### Calculated density of states near the Fermi level and distance to the site's neighbours of point defects in crystals that contain chromium

The entries of the following table give the density of states near the Fermi level and distance to the site's neighbours of 10 point defects in crystals that contain chromium, as computed with PBEsol in VASP.

| crystal | crystal structure | defect | DOS within 0.4 eV of the Fermi level (states/eV per atom) | mean distance to neighbours (Å) |
|---|---|---|---|---|
| Cr2Al | I4/mmm | 20% Si | 0.750 | 2.6731 |
| CrW2MoN4 | P-3m1 | Ni-doped, cell of 32 atoms | 0.477 | 2.1316 |
| Cr3Ga | Pm-3n | 12.5% Ge | 0.667 | 2.5351 |
| Cr3Si | Pm-3n | Sn-doped, cell of 32 atoms | 0.707 | 2.6048 |
| CrAlMo | I4mm | 11.1% Si | 0.757 | 2.7870 |
| Sr2HfCrO6 | Fm-3m | Sb-doped, cell of 40 atoms | 0.249 | 1.9457 |
| Cr3NiSb4 | P-3m1 | 6.25% As | 0.692 | 2.5121 |
| Ti3CrN4 | P4/mmm | C-doped, cell of 32 atoms | 0.436 | 2.0712 |
| CrWN2 | Pmm2 | 12.5% Ta | 0.608 | 2.1390 |
| CrTe | NiAs type | 5.56% I | 0.670 | 2.8689 |

On the whole, the density of states near the Fermi level follows the distance to the site's neighbours, with crystals of larger distance to the site's neighbours mostly showing a higher density of states near the Fermi level. The trend does not hold for every pair. For CrTe with 5.56% I the distance to the site's neighbours is 2.8689 Å, larger than the 2.6731 Å of Cr2Al with 20% Si, but the density of states near the Fermi level of CrTe with 5.56% I is 0.670 states/eV per atom, which is lower than the 0.750 states/eV per atom found for Cr2Al with 20% Si. The two ends of the range in density of states near the Fermi level are marked by CrAlMo with 11.1% Si, with 0.757 states/eV per atom, and by Sb-doped Sr2HfCrO6, with 0.249 states/eV per atom.